# Crystals of space group Pm that contain boron: calculated maximum zone-centre phonon frequency without LO shift, formation energy, bulk modulus and Young's modulus

Calculations with PET-OMat-S in UPET have given us the maximum zone-centre phonon frequency without LO shift, formation energy, bulk modulus and Young's modulus of 10 crystals of space group Pm that contain boron, which are set out in the table below.

| crystal | max. phonon at Γ, no LO shift (cm⁻¹) | formation energy (eV/atom) | bulk modulus (GPa) | Young's modulus (GPa) |
|---|---|---|---|---|
| In3BSb4 | 495 | 0.158 | 44.1 | 56.72 |
| In3BP4 | 652 | −0.042 | 67.3 | 57.98 |
| In3BAs4 | 556 | 0.013 | 55.4 | 69.44 |
| AlAuIr3B7 | 725 | 0.068 | 214.8 | 100.42 |
| FePd3B4 | 895 | −0.051 | 195.0 | 176.55 |
| CoNi2PtB4 | 706 | −0.178 | 268.0 | 247.27 |
| FeCo2PdB4 | 731 | −0.222 | 265.1 | 280.23 |
| Fe2CoPdB4 | 763 | −0.217 | 249.2 | 288.90 |
| Zr3VB4 | 752 | −0.672 | 179.4 | 335.72 |
| MnFe3B4 | 756 | −0.404 | 238.1 | 369.49 |

Of all the entries, FePd3B4 shows the highest maximum zone-centre phonon frequency without LO shift, namely 895 cm⁻¹, and In3BSb4 the lowest, namely 495 cm⁻¹. Looking across the table, the maximum zone-centre phonon frequency without LO shift and the Young's modulus mostly move together, so that a higher maximum zone-centre phonon frequency without LO shift usually comes with a higher Young's modulus. The comparison between FePd3B4 and Zr3VB4 runs the other way. Although the maximum zone-centre phonon frequency without LO shift of FePd3B4 is higher, at 895 cm⁻¹ against 752 cm⁻¹, its Young's modulus is lower, at 176.55 GPa against 335.72 GPa. Along In3BP4 652 cm⁻¹, In3BAs4 556 cm⁻¹, In3BSb4 495 cm⁻¹, where only one element is replaced by the next one down its group, each step brings a drop in the maximum zone-centre phonon frequency without LO shift. Although the maximum zone-centre phonon frequency without LO shift of AlAuIr3B7 (725 cm⁻¹) is very close to that of FeCo2PdB4 (731 cm⁻¹), the two differ clearly in Young's modulus, with 100.42 GPa against 280.23 GPa. The 3 crystals that contain indium have a mean maximum zone-centre phonon frequency without LO shift of 568 cm⁻¹, against 761 cm⁻¹ for the remaining ones. Calculations of this kind do not show whether all of these crystals can actually be made, and some of them exist only on paper.